## Crystals of space group P31m, with calculated effective hole mass, band gap and density

The table below gives effective hole mass, band gap and density for 9 crystals of space group P31m, calculated with PBE using GPAW.

| crystal | hole mass (mₑ) | band gap (eV) | density (g/cm³) |
|---|---|---|---|
| LuY3Al2O9 | 1.587 | 3.843 | 5.5 |
| Cd6TeSe2S3 | 0.214 | 0.521 | 5.1 |
| MgZn3Sn2Se3S3 | 0.508 | 0.671 | 4.2 |
| Cd6Te2SeS3 | 0.175 | 0.311 | 5.2 |
| Si6GeC5 | 0.531 | 1.504 | 3.5 |
| Na2SO | 2.882 | 1.063 | 2.2 |
| Si5SnC6 | 0.648 | 2.463 | 4.0 |
| TiSi5C6 | 1.571 | 1.728 | 3.3 |
| Si5GeC6 | 0.657 | 2.382 | 3.6 |

The largest band gap here is that of LuY3Al2O9, 3.843 eV, and the smallest is that of Cd6Te2SeS3, 0.311 eV. Across the table, a larger effective hole mass tends to go with a larger band gap. Na2SO and Si5SnC6 go against this tendency. Na2SO has the larger effective hole mass of the two (2.882 mₑ against 0.648 mₑ), yet its band gap (1.063 eV) is smaller than that of Si5SnC6 (2.463 eV). On average, the band gap is 0.641 eV for the 4 crystals that contain sulfur, and 2.384 eV for the rest.